## Band gaps of crystals that contain silicon

Using PBE0 in the unnamed code, we calculated the band gaps of 11 crystals that contain silicon, and the results are listed below. For the record, PBEsol was used to relax the crystal structures before these values were calculated. The column for mean atomic mass is taken from the formula of each crystal, not from the calculations.

```
crystal     structure  mean atomic mass (u)  band gap (eV)
Si6GeSn3C2         P3                  51.8           1.69
TiSiC2          P-4m2                  25.0           2.36
Si4SnC5         I-4m2                  29.1           2.64
Si3SnC4          P3m1                  31.4           2.64
SiC               R3m                  20.0           3.63
Sr2MnSiO6       P-3m1                  35.4           4.46
TiSiSn2O8        P3m1                  36.8           5.62
ZnSiO3           Ibam                  28.3           6.14
Al2Ga2SiO8       C2/m                  26.9           6.25
MgZnSi2O6        I222                  24.2           6.59
HfSiO4         I4_1/a                  45.1           7.56
```

At the top end of the band gap range sits HfSiO4 with 7.56 eV, and at the bottom end sits Si6GeSn3C2 with 1.69 eV. There is no obvious link between band gap and mean atomic mass among these crystals. The 6 crystals that contain oxygen have a mean band gap of 6.10 eV. The rest average 2.59 eV.